Defect formation energy and density of states near the Fermi level across tungsten vacancies

For 13 tungsten vacancies I calculated the defect formation energy and density of states near the Fermi level with r2SCAN, using VASP, and collected the results below.

```json
[
  {"crystal": "Nb5W2", "crystal structure": "I4/mmm", "defect": "W vacancy, cell of 34 atoms", "defect formation energy (eV)": 3.79, "DOS within 0.4 eV of the Fermi level (states/eV per atom)": 1.04},
  {"crystal": "Ta2W", "crystal structure": "P4/mmm", "defect": "W vacancy, cell of 23 atoms", "defect formation energy (eV)": 3.20, "DOS within 0.4 eV of the Fermi level (states/eV per atom)": 0.93},
  {"crystal": "Nb2W3", "crystal structure": "I4/mmm", "defect": "W vacancy (next to 4 Nb and 4 W), cell of 24 atoms", "defect formation energy (eV)": 3.69, "DOS within 0.4 eV of the Fermi level (states/eV per atom)": 0.65},
  {"crystal": "NbW4", "crystal structure": "I4/mmm", "defect": "W vacancy (next to 8 W), cell of 24 atoms", "defect formation energy (eV)": 4.45, "DOS within 0.4 eV of the Fermi level (states/eV per atom)": 0.54},
  {"crystal": "V3Al2WC2", "crystal structure": "P3m1", "defect": "W vacancy, cell of 31 atoms", "defect formation energy (eV)": 1.76, "DOS within 0.4 eV of the Fermi level (states/eV per atom)": 0.50},
  {"crystal": "W6Mo", "crystal structure": "C2/m", "defect": "W vacancy (next to 1 Mo and 7 W), cell of 27 atoms", "defect formation energy (eV)": 3.57, "DOS within 0.4 eV of the Fermi level (states/eV per atom)": 0.45},
  {"crystal": "WN", "crystal structure": "WC type", "defect": "W vacancy, cell of 35 atoms", "defect formation energy (eV)": -3.39, "DOS within 0.4 eV of the Fermi level (states/eV per atom)": 0.41},
  {"crystal": "TaW7N8", "crystal structure": "Pm", "defect": "W vacancy (site 2 of 7), cell of 31 atoms", "defect formation energy (eV)": -2.88, "DOS within 0.4 eV of the Fermi level (states/eV per atom)": 0.38},
  {"crystal": "Ti4Al2WC3", "crystal structure": "R3m", "defect": "W vacancy, cell of 39 atoms", "defect formation energy (eV)": 2.68, "DOS within 0.4 eV of the Fermi level (states/eV per atom)": 0.33},
  {"crystal": "Zr2W2C3", "crystal structure": "R3m", "defect": "W vacancy (site 1 of 2), cell of 27 atoms", "defect formation energy (eV)": 3.31, "DOS within 0.4 eV of the Fermi level (states/eV per atom)": 0.32},
  {"crystal": "Hf3W3C5", "crystal structure": "Cm", "defect": "W vacancy (site 2 of 2), cell of 32 atoms", "defect formation energy (eV)": 2.86, "DOS within 0.4 eV of the Fermi level (states/eV per atom)": 0.30},
  {"crystal": "WMo2C3", "crystal structure": "P-6m2", "defect": "W vacancy, cell of 23 atoms", "defect formation energy (eV)": 6.02, "DOS within 0.4 eV of the Fermi level (states/eV per atom)": 0.27},
  {"crystal": "WSi2", "crystal structure": "I4/mmm", "defect": "W vacancy, cell of 26 atoms", "defect formation energy (eV)": 2.61, "DOS within 0.4 eV of the Fermi level (states/eV per atom)": 0.15}
]
```

The density of states near the Fermi level runs from 0.15 states/eV per atom for the W vacancy in WSi2 up to 1.04 states/eV per atom for the W vacancy in Nb5W2. Density of states near the Fermi level and defect formation energy show no clear connection in this set of crystals. For the defect energies, atoms are exchanged with the pure elements, and the defects carry no charge.